The following table gives calculated band gaps for 7 crystals that contain sulfur. The calculations used PBE and were carried out with Quantum ESPRESSO. Prior to these calculations, all structures had been relaxed using LDA. The mean atomic mass is not a calculated result. It follows directly from the chemical formula.

| crystal | structure | mean atomic mass (u) | band gap (eV) |
|---|---|---|---|
| ZnHgTeS | R3m | 106.41 | 0.0 |
| ZnHgS2 | R3m | 82.52 | 0.5 |
| Ba4Se3S5 | P1 | 78.88 | 1.0 |
| ZnCd3S4 | P3m1 | 66.36 | 1.4 |
| ZnAlBiS4 | I-4 | 61.37 | 1.2 |
| ZnS | wurtzite | 48.72 | 2.5 |
| Li7TaS6 | R3 | 30.13 | 1.3 |

A larger band gap goes, for most of the crystals, with a lower mean atomic mass. The tendency does not hold for ZnCd3S4 and ZnAlBiS4. Although the band gap of ZnCd3S4 is larger (1.4 eV compared with 1.2 eV), its mean atomic mass, 66.36 u, is higher than that of ZnAlBiS4, 61.37 u.